Volume per atom and density of crystals that contain gold

Below are 17 crystals that contain gold. For each one the table gives the volume per atom and density, as calculated with PBEsol in VASP.

| crystal | structure | volume per atom (Å³) | density (g/cm³) |
|---|---|---|---|
| RbAu | CsCl type | 32.7 | 7.17 |
| AuSbBr4 | P4/mmm | 27.4 | 6.45 |
| CuAu3 | ReO3 type | 26.4 | 10.29 |
| AuAs | Imm2 | 23.6 | 9.56 |
| MgAu2Se2 | I4/mmm | 21.0 | 9.12 |
| CaAuSi | P-6m2 | 20.6 | 7.13 |
| ScAu3 | Fm-3m | 17.6 | 14.99 |
| MgAu | CsCl type | 17.3 | 10.64 |
| Ag2Au | I4/mmm | 16.8 | 13.56 |
| AgAu | R-3m | 16.8 | 15.06 |
| TiAu | WC type | 16.5 | 12.30 |
| TiAu | Pmma | 16.2 | 12.56 |
| AlAu | CsCl type | 16.0 | 11.62 |
| MnAu2 | I4/mmm | 16.0 | 15.55 |
| AuPdPt | P3m1 | 15.4 | 17.88 |
| FeAu | R-3m | 14.5 | 14.44 |
| Au2SnO3 | P3m1 | 13.5 | 11.51 |

There is a general tendency for the volume per atom to be smaller in crystals whose density is higher. Exceptions exist. For AgAu, the density is 15.06 g/cm³ and the volume per atom 16.8 Å³, for Au2SnO3 they are 11.51 g/cm³ and 13.5 Å³, so the density of AgAu is higher while its volume per atom is larger. Although the atoms of AgAu take up more space than those of Au2SnO3, AgAu is denser. This comes down to mass alone: a mean atomic mass of 152.4 u against 93.4 u. Density is mean atomic mass divided by volume per atom, and here the mass difference wins. The density of RbAu is 7.17 g/cm³, almost the same as the 7.13 g/cm³ of CaAuSi. Their volume per atom values are clearly apart, though, at 32.7 Å³ and 20.6 Å³.